Calculated volume per atom, effective electron mass and band gap for 7 crystals of space group P6_222 follow. Method: r2SCAN, program: unnamed code.

```
crystal  volume per atom (Å³)  electron mass (mₑ)  band gap (eV)
SiO2                     13.6                0.52           6.29
CO2                       8.0                1.24           7.09
TiO2                     19.7                1.20           3.90
GeS2                     29.2                0.21           1.28
GeSe2                    34.7                0.09           0.44
GeO2                     16.3                0.40           4.03
SnO2                     22.7                0.36           2.62
```

Effective electron mass and band gap tend to rise together: where effective electron mass is larger, band gap is usually larger. TiO2 and SiO2 go against this tendency. TiO2 has the larger effective electron mass (1.20 mₑ against 0.52 mₑ), yet its band gap is smaller: 3.90 eV against 6.29 eV. Of all entries, CO2 shows the largest effective electron mass (1.24 mₑ) and GeSe2 the smallest (0.09 mₑ).